The data set covers 13 films with (010) faces. For each of them it gives the density of states near the Fermi level and work function, calculated with PBE using Quantum ESPRESSO 7.5. All structures were first relaxed with PBEsol, and these relaxed structures were used here.

| crystal | crystal structure | film | DOS within 0.2 eV of the Fermi level (states/eV per atom) | work function (eV) |
|---|---|---|---|---|
| Ni2PtSi3(010) | – | 10 Å, Pt at the surface | 0.282 | 4.971 |
| NiSi(010) | – | 10 Å, Ni at the surface | 0.354 | 4.875 |
| Zr5HfN6(010) | C2/m | 14.5 Å | 0.363 | 2.935 |
| PdSi(010) | Pnma | 8.6 Å | 0.412 | 4.689 |
| Ni2SiGe(010) | P2_1/m | 8.5 Å | 0.420 | 4.710 |
| NbWSi4(010) | P2_1/m | 9.1 Å | 0.560 | 4.081 |
| CoTe2(010) | – | 9 Å, Te at the surface | 0.625 | 4.711 |
| RhIrO4(010) | Cmmm | 12.7 Å | 0.637 | 6.137 |
| TiTaSi4(010) | P2/c | 8.6 Å | 0.666 | 4.141 |
| Li2CuO2(010) | Immm | 5.5 Å | 0.688 | 3.125 |
| WMo(010) | – | 9 Å, Mo at the surface | 0.806 | 4.700 |
| HfTiSi4(010) | Amm2 | 5.4 Å | 0.828 | 4.502 |
| NiPtW(010) | Imm2 | 9.4 Å | 0.920 | 4.931 |

Sorting the entries by density of states near the Fermi level does not put them in any recognisable order of work function. At the top end of the work function range stands RhIrO4(010) with 6.137 eV. The bottom end is Zr5HfN6(010) with 2.935 eV. Similar density of states near the Fermi level (0.625 states/eV per atom for CoTe2(010), 0.637 states/eV per atom for RhIrO4(010)) goes here with a clearly different work function (4.711 eV and 6.137 eV).